We begin with a table of 16 crystals of space group F-43m that contain silver. It shows the minimum optical phonon frequency, elastic constant C44 and bulk modulus of each crystal, calculated in UPET 0.3.1 with PET-OMat-S.

| crystal | min. optical phonon at Γ (cm⁻¹) | C44 (GPa) | bulk modulus (GPa) |
|---|---|---|---|
| AlAgRhRu | 127.9 | 88 | 175 |
| ZnBe4Ag | 157.8 | 87 | 120 |
| AlAgPtRu | 126.3 | 75 | 176 |
| AlCoAgIr | 128.6 | 74 | 165 |
| CoCuAgMo | 160.6 | 72 | 169 |
| AlCu2Ag | 130.1 | 71 | 116 |
| AlFeNiAg | 121.0 | 57 | 133 |
| ScAlCdAg | 111.5 | 47 | 73 |
| ZrAg5 | 15.1 | 46 | 95 |
| MgTiTlAg | 83.6 | 43 | 71 |
| MgScTlAg | 74.0 | 41 | 61 |
| MgZrTlAg | 86.2 | 35 | 74 |
| MgHfTlAg | 85.0 | 34 | 75 |
| Li2InAg | 116.1 | 34 | 41 |
| ErYCdAg | 64.8 | 33 | 60 |
| GdAgHgPt | 50.4 | 14 | 81 |

The table suggests a connection between elastic constant C44 and minimum optical phonon frequency. Crystals with a higher elastic constant C44 usually show a higher minimum optical phonon frequency as well. The trend does not hold for ZrAg5 and MgHfTlAg. Although the elastic constant C44 of ZrAg5 is higher (46 GPa compared with 34 GPa), its minimum optical phonon frequency of 15.1 cm⁻¹ is lower than the 85.0 cm⁻¹ of MgHfTlAg.